### Computed distance to the site's neighbours and maximum atomic spin moment for point defects in crystals that contain sulfur

Here are 8 point defects in crystals that contain sulfur. We calculated their distance to the site's neighbours and maximum atomic spin moment with r2SCAN+rVV10, using VASP.

| crystal | crystal structure | defect | mean distance to neighbours (Å) | max. spin moment of an atom (μB) |
|---|---|---|---|---|
| SnS2 | CdI2 type | 16.7% Li | 2.53 | 0.3 |
| ZnPbS2 | R3m | As-doped, cell of 28 atoms | 2.45 | 0.3 |
| PtS2 | CdI2 type | Bi-doped, cell of 27 atoms | 2.68 | 0.1 |
| MnPS3 | C2/m | Co-doped, cell of 30 atoms | 2.51 | 4.4 |
| ZrS2 | CdI2 type | W-doped, cell of 27 atoms | 2.46 | 1.2 |
| Ge4Se3S | Pm | 6.25% Ga | 2.47 | 0.2 |
| NiPS3 | C2/m | 25% Mg | 2.57 | 1.4 |
| SnPS3 | R-3 | Ga-doped, cell of 30 atoms | 2.73 | 0.3 |

Which crystal has the largest distance to the site's neighbours? That's Ga-doped SnPS3, at 2.73 Å. The smallest belongs to As-doped ZnPbS2, at 2.45 Å. Sort by the distance to the site's neighbours and look at the maximum atomic spin moment. It jumps around. No clear relation.